Crystals of space group R-3m that contain zirconium: electron–phonon coupling constant, basal-plane phonon-limited resistivity at 300 K and elastic constant C33

Calculated values of electron–phonon coupling constant, basal-plane phonon-limited resistivity at 300 K and elastic constant C33 are reported here for 12 crystals of space group R-3m that contain zirconium. All calculations used PBEsol as implemented in the unnamed code.

```
crystal,electron–phonon coupling λ,basal-plane phonon-limited resistivity at 300 K (μΩ cm),C33 (GPa)
ScZrN2,0.45,11.27,447
ZrNbSi2,0.66,45.95,177
ZrNiSi4,0.23,40.98,297
ZrTaSi2,0.81,46.49,177
Li5Zr2,0.70,80.25,51
LuZrN2,0.44,12.21,427
ZrTaGe2,0.68,46.00,178
LaZrN2,0.45,15.57,377
ZrTaC2,0.52,16.11,525
ZrAlC2,0.63,18.15,313
YZrN2,0.42,12.60,414
Zr3Mo2,0.79,64.06,234
```

Crystals with a higher basal-plane phonon-limited resistivity at 300 K tend to have a lower elastic constant C33. Zr3Mo2 and ZrNbSi2 do not follow this tendency. Zr3Mo2 has the higher basal-plane phonon-limited resistivity at 300 K (64.06 μΩ cm against 45.95 μΩ cm), but its elastic constant C33 is higher (234 GPa against 177 GPa).

The series ZrTaC2 525 GPa, ZrTaSi2 177 GPa, ZrTaGe2 178 GPa shows no steady trend in elastic constant C33, although only one element changes down its group. The 4 crystals that contain nitrogen have a mean elastic constant C33 of 416 GPa. For the others the mean is 244 GPa.